The band gaps shown for the following 7 crystals that contain vanadium were obtained by calculation, with B3LYP as the method and VASP as the code. These calculations start from structures that had already been relaxed with r2SCAN. The mean atomic mass comes from the formula of each crystal rather than from the calculations.

| crystal | structure | mean atomic mass (u) | band gap (eV) |
|---|---|---|---|
| Ti3VO8 | Cm | 27 | 2.9 |
| V2Mn2O7 | C2/m | 29 | 1.8 |
| HfTi2VO8 | Cm | 38 | 3.0 |
| V2ZnO6 | C2/m | 29 | 3.9 |
| V2MoO8 | Cmm2 | 30 | 2.3 |
| Li3VO4 | Pnma | 17 | 5.8 |
| Y2VPO8 | I-4m2 | 32 | 4.9 |

At 5.8 eV, the band gap of Li3VO4 is the largest in the set. At the other end is V2Mn2O7, with 1.8 eV. The band gap does not follow the mean atomic mass in any clear way across this set.